**Lattice parameter a, density and formation energy in a set of crystals of space group P3m1 that contain carbon**

The following table gives calculated values for the lattice parameter a, density and formation energy of 10 crystals of space group P3m1 that contain carbon. All values come from r2SCAN calculations performed in the unnamed plane-wave code.

```json
[
  {"crystal": "CdGeCO", "a (Å)": 3.53, "density (g/cm³)": 5.79, "formation energy (eV/atom)": 0.4279},
  {"crystal": "TaSi2SnC2", "a (Å)": 3.09, "density (g/cm³)": 7.37, "formation energy (eV/atom)": 0.1911},
  {"crystal": "NbWSi2C4", "a (Å)": 3.15, "density (g/cm³)": 6.67, "formation energy (eV/atom)": 0.0454},
  {"crystal": "ZrAl2W3C2", "a (Å)": 3.07, "density (g/cm³)": 10.67, "formation energy (eV/atom)": -0.2079},
  {"crystal": "Nb4As3C", "a (Å)": 3.35, "density (g/cm³)": 7.85, "formation energy (eV/atom)": -0.5083},
  {"crystal": "Ga2CO", "a (Å)": 3.30, "density (g/cm³)": 5.64, "formation energy (eV/atom)": -0.5829},
  {"crystal": "Zr3HfAl2C2", "a (Å)": 3.30, "density (g/cm³)": 6.41, "formation energy (eV/atom)": -0.7827},
  {"crystal": "Ta2Nb2CN", "a (Å)": 3.12, "density (g/cm³)": 11.57, "formation energy (eV/atom)": -0.8077},
  {"crystal": "Ti3Ta3Si2C4", "a (Å)": 3.12, "density (g/cm³)": 8.79, "formation energy (eV/atom)": -0.8364},
  {"crystal": "TiTaCN", "a (Å)": 3.02, "density (g/cm³)": 10.19, "formation energy (eV/atom)": -1.1774}
]
```

A higher density is usually accompanied by a smaller lattice parameter a in this table. Not every pair follows the trend. Nb4As3C, whose density is higher than that of NbWSi2C4 (7.85 g/cm³ versus 6.67 g/cm³), has a lattice parameter a of 3.35 Å, which is larger than the 3.15 Å found for NbWSi2C4. Averaged over the 4 crystals that contain tantalum, the density is 9.48 g/cm³. For the remaining crystals the average is 7.17 g/cm³.